# Crystals that contain iron: calculated volume per atom and net spin moment per atom

For 9 crystals that contain iron, the volume per atom and net spin moment per atom given below were calculated with PBE using VASP. Only the mean atomic mass is taken from the formula. The other values are calculated.

```
crystal	mean atomic mass (u)	volume per atom (Å³)	net moment per atom (μB)
KFe2Hg9 (P6/mmm)	163	25.68	0.5
TiFeSn3 (Cmce)	92	20.23	0.4
Mn2FeNi9 (P4/mmm)	58	11.30	1.2
CdFe6Ge6 (Cmcm)	68	14.06	0.8
MgSc2FeSn3 (Pnma)	75	22.12	0.0
Fe2W3C (P4_132)	113	12.81	0.7
MnFe2CoPd8 (Pmm2)	90	14.46	1.2
CaAl8Fe4 (Fmm2)	37	14.74	0.0
Cd3FeAg12 (Pmm2)	105	18.08	0.2
```

A larger volume per atom tends to go with a smaller net spin moment per atom in this table. For KFe2Hg9 and CaAl8Fe4, the volume per atom is 25.68 Å³ and 14.74 Å³, and the net spin moment per atom is 0.5 μB and 0.0 μB. Here the crystal with the larger volume per atom has the larger net spin moment per atom, against the tendency. MnFe2CoPd8 and CaAl8Fe4 show that a similar volume per atom need not mean a similar net spin moment per atom. The volumes per atom are 14.46 Å³ and 14.74 Å³, the net spin moments per atom 1.2 μB and 0.0 μB.

Volumes from PBE tend to be a little larger than measured ones, which makes the densities slightly too low.